### A comparison of elastic constant C13, bulk modulus and product of resistivity and mean free path among crystals of space group I4/mmm

For each of 15 crystals of space group I4/mmm, we calculated the elastic constant C13, bulk modulus and product of resistivity and mean free path with PBEsol, using the unnamed plane-wave code.

```
crystal   C13 (GPa)  bulk modulus (GPa)  resistivity × mean free path (×10⁻¹⁶ Ω m²)
Ta3Nb2        152.5              197.22                                        4.27
Cu2PtRh       204.6              223.46                                        5.78
NiAgRu2       196.1              242.93                                        5.79
ZrNb2CN2      111.5              294.06                                        7.26
Ta2Mo3        159.5              254.33                                        7.59
AgPd3         156.3              179.37                                        7.72
Nb2Ru         162.8              231.76                                        8.08
NbRu2         188.3              266.15                                        8.28
TiTaAl2       106.4              144.32                                       10.39
V2Al          101.8              159.55                                       10.57
RbO2            4.9               25.34                                       13.44
Sc2GaC2        56.9              133.18                                       13.86
Sc2PC2         47.6              154.27                                       15.04
TiH2          127.6              151.19                                       15.06
WSi2          100.0              232.69                                       47.68
```

Crystals with a larger product of resistivity and mean free path tend to have a lower elastic constant C13, though not without exceptions. Compare NbRu2 and Ta3Nb2. The product of resistivity and mean free path of NbRu2 (8.28 ×10⁻¹⁶ Ω m²) is larger than that of Ta3Nb2 (4.27 ×10⁻¹⁶ Ω m²), but the elastic constant C13 of NbRu2 (188.3 GPa) is higher than that of Ta3Nb2 (152.5 GPa). Sc2PC2 and TiH2 have nearly the same product of resistivity and mean free path (15.04 ×10⁻¹⁶ Ω m² and 15.06 ×10⁻¹⁶ Ω m²), but their elastic constant C13 differs clearly: 47.6 GPa against 127.6 GPa.